Table of bulk modulus, Debye temperature, minimum optical phonon frequency and elastic constant C11 for a set of crystals of three elements

We ran MACE-MPA-0 calculations in MACE 0.3.16 for 8 crystals of three elements. The table gives the resulting bulk modulus, Debye temperature, minimum optical phonon frequency and elastic constant C11 for each of them.

```
crystal,structure,bulk modulus (GPa),elastic Debye temperature (K),min. optical phonon at Γ (cm⁻¹),C11 (GPa)
Ge4SnPb3,P-43m,32.1,144.31,31,43
GaTlP2,R3m,65.7,236.67,52,97
AlGaS3,R-3,88.6,324.72,69,148
CaZn2O3,I-4m2,96.1,340.97,111,165
Co2CuRu,P-6m2,185.1,435.26,92,330
ZrMoSi,P-62m,198.4,473.06,124,331
CoNiRu,P3m1,228.1,509.64,105,435
Cr4BC,I422,342.2,860.11,-276,663
```

ZrMoSi stands out with the highest minimum optical phonon frequency in the table (124 cm⁻¹), and Cr4BC has the lowest minimum optical phonon frequency (-276 cm⁻¹). The bulk modulus does not follow the minimum optical phonon frequency in any obvious way here. A word on reading the phonon frequencies below: any negative entry is really an imaginary frequency, and it shows that the structure is not stable in this form.